### Crystals that contain oxygen, with calculated minimum direct gaps

Listed below are 11 crystals that contain oxygen with their minimum direct gaps, as calculated with G0W0@PBE in VASP. Before these calculations, all structures had been relaxed using PBE. The mean atomic mass came from the formula alone and needed no calculation.

```
crystal            mean atomic mass (u)  minimum direct gap (eV)
GeCO4 (F-43m)                      24.8                     5.95
Mg2ZnCdO4 (P3m1)                   36.3                     1.76
BaSrTi2O6 (Amm2)                   41.7                     3.81
AlIn3O6 (R3)                       46.7                     2.92
LiTaO3 (R3c)                       47.2                     5.22
SrSc2PbO6 (R32)                    48.1                     0.88
TaAsO4 (Cmmm)                      53.3                     1.78
ZrHfO4 (Pc)                        55.6                     5.74
ZrHf3O8 (P4/mmm)                   62.9                     4.97
YBi2ClO4 (P4/mmm)                  75.8                     2.44
RbBiO2 (R-3m)                      81.6                     2.33
```

No crystal in the table exceeded GeCO4 in minimum direct gap, which came to 5.95 eV, and none fell below SrSc2PbO6, at 0.88 eV. The mean atomic mass and the minimum direct gap showed no evident connection among these crystals. Although the mean atomic mass of LiTaO3 (47.2 u) was close to that of SrSc2PbO6 (48.1 u), the minimum direct gap differed markedly between them, 5.22 eV against 0.88 eV.